For 14 crystals of space group Pmm2, the maximum atomic spin moment and degree of spin polarisation near the Fermi level were calculated with PBE, using GPAW, and are collected in the table that follows. It should be mentioned that the crystal structures had been relaxed with PBEsol before these values were calculated. The mean atomic mass is given for reference. It is determined by the formula rather than by the calculations.

| crystal | max. spin moment of an atom (μB) | mean atomic mass (u) | degree of spin polarisation (%) |
|---|---|---|---|
| Ni2AgAu | 0.41 | 105.56 | 62 |
| TiSiSnC | 0.61 | 51.67 | 8 |
| TiHClO | 0.72 | 25.08 | 4 |
| TiSnPbC | 0.89 | 96.45 | 15 |
| CoCu3 | 1.44 | 62.39 | 55 |
| CoNiPd2 | 1.95 | 82.62 | 72 |
| MnFeCoNi | 2.12 | 57.10 | 35 |
| BaFeTeS | 2.53 | 88.21 | 59 |
| FeCoNi | 2.62 | 57.82 | 55 |
| FeCo2Pd | 2.67 | 70.03 | 69 |
| Fe2Sb2P3Cl3 | 2.78 | 55.45 | 32 |
| FeCoAu | 2.80 | 103.92 | 66 |
| MnCoNi6 | 2.95 | 58.25 | 55 |
| MnCuAs | 3.13 | 64.47 | 11 |

A general tendency may be observed here: the higher the mean atomic mass, the higher, as a rule, the degree of spin polarisation near the Fermi level. The tendency does not hold in every case. Compare TiSnPbC and CoCu3: the former has the higher mean atomic mass (96.45 u against 62.39 u), but its degree of spin polarisation near the Fermi level is lower (15 % against 55 %). Grouping the table, we obtain a mean degree of spin polarisation near the Fermi level of 9 % for the 3 crystals that contain titanium and of 52 % for all others. The highest degree of spin polarisation near the Fermi level in the table belongs to CoNiPd2 (72 %), the lowest to TiHClO (4 %).